We calculated the band gaps of 6 crystals that contain selenium with B1WC, using VASP 6.6.1. The results are shown in the table below. The atomic positions and cell shapes come from an earlier relaxation with HSE06+D3. The mean atomic mass is not a result of the calculations. It follows directly from the chemical formula.

```
crystal   structure  band gap (eV)  mean atomic mass (u)
HfSe2     CdI2 type          1.225                   112
Sb2TeSe2        R3m          0.860                   106
InSe       P6_3/mmc          1.266                    97
Se2C       P4_2/mnm          3.429                    57
Se2C           Pnma          3.376                    57
H3SeC4       P2_1/c          3.394                    16
```

As a rule, crystals with a larger band gap have a lower mean atomic mass, though the rule does not hold in every case. HfSe2 does not follow this pattern. Its band gap of 1.225 eV is larger than the 0.860 eV of Sb2TeSe2, yet its mean atomic mass, 112 u, is higher than that of Sb2TeSe2 (106 u). If we pick out the 3 crystals that contain carbon, their mean band gap comes to 3.400 eV. The others have a mean band gap of 1.117 eV.